The table gives calculated electron affinity, ionisation energy and minimum direct gap for 14 films that contain oxygen. The calculations were done in SIESTA at the PBE+D3(BJ) level. All crystal structures come from an earlier relaxation with PBE.

| crystal | crystal structure | film | electron affinity (eV) | ionisation energy (eV) | minimum direct gap (eV) |
|---|---|---|---|---|---|
| GeO2(100) | rutile | 6.7 Å | 6.2 | 8.21 | 2.041 |
| SiGeO4(100) | P2_1 | 13.2 Å | 5.8 | 6.82 | 1.028 |
| SiGeN2O(010) | Cm | 7.5 Å | 5.0 | 6.35 | 1.458 |
| CdSO4(100) | Pmn2_1 | 9.9 Å | 4.6 | 7.33 | 3.002 |
| MgGeO3(001) | C2/c | 10.3 Å | 4.4 | 6.46 | 2.115 |
| Ga2O3(0001) | R-3c | 6.8 Å | 4.2 | 7.05 | 2.894 |
| AlGaCu2O4(11-20) | P-3m1 | 4.4 Å | 3.9 | 4.84 | 0.950 |
| MgAlInO4(11-20) | R3m | 5.0 Å | 3.9 | 5.49 | 1.607 |
| Mg2ZnCdO4(11-20) | R3m | 4.7 Å | 3.9 | 5.02 | 1.151 |
| MgZnO2(100) | Pmn2_1 | 8.3 Å | 3.4 | 5.63 | 2.285 |
| Mg3ZnO4(11-20) | R-3m | 6.0 Å | 3.0 | 4.49 | 1.461 |
| LaLuO3(001) | Pnma | 5.8 Å | 1.8 | 5.03 | 3.255 |
| LaAgO2(11-20) | P6_3/mmc | 5.8 Å | 1.5 | 3.69 | 2.233 |
| K4I2O(100) | I4/mmm | 13.4 Å | 1.3 | 2.53 | 1.224 |

Of all the crystals in the table, GeO2(100) has the largest electron affinity (6.2 eV) and K4I2O(100) the smallest (1.3 eV). Most of the time, the crystals whose ionisation energy is higher are also the ones whose electron affinity is larger.

This does not hold for Ga2O3(0001) and SiGeN2O(010), though: the ionisation energy of Ga2O3(0001) is higher (7.05 eV compared with 6.35 eV), yet its electron affinity is smaller than that of SiGeN2O(010) (4.2 eV compared with 5.0 eV). The same thing happens with CdSO4(100) and SiGeO4(100). Even though CdSO4(100) has the higher ionisation energy, at 7.33 eV versus 6.82 eV, its electron affinity is smaller: 4.6 eV for CdSO4(100) and 5.8 eV for SiGeO4(100). We split the table into the 4 crystals that contain germanium and the others. The mean electron affinity is 5.3 eV for the first group and 3.1 eV for the second.